**Table of band gaps for crystals with the zinc-blende structure**

The band gaps of 14 crystals with the zinc-blende structure were calculated with LDA (VWN). The program was FLEUR. The results are in the table. The structures used here come from an earlier relaxation with PBE. Unlike the other values, the mean atomic mass follows directly from the formula.

```
crystal,mean atomic mass (u),band gap (eV)
HgTe,164.09,0.0
TlSe,141.68,0.0
InSb,118.29,0.0
InP,72.90,0.2
GaAs,72.32,0.0
BeTe,68.31,1.9
SnC,65.36,0.6
AlAs,50.95,1.4
SiGe,50.36,0.5
BeSe,43.99,2.5
GeC,42.32,1.6
VN,32.47,0.0
BeS,20.54,2.9
BeO,12.51,6.7
```

Going down the group in BeO 6.7 eV, BeS 2.9 eV, BeSe 2.5 eV, BeTe 1.9 eV, the band gap falls step by step. The band gap and the mean atomic mass mostly move in opposite ways. A crystal with a larger band gap usually has a lower mean atomic mass.

BeTe has a larger band gap than VN (1.9 eV against 0.0 eV). Yet its mean atomic mass is higher: 68.31 u against 32.47 u. Split the table in two. The 4 crystals that contain beryllium have a mean band gap of 3.5 eV. The rest have 0.4 eV.

The band gaps here come from LDA (VWN). These are usually smaller than measured band gaps.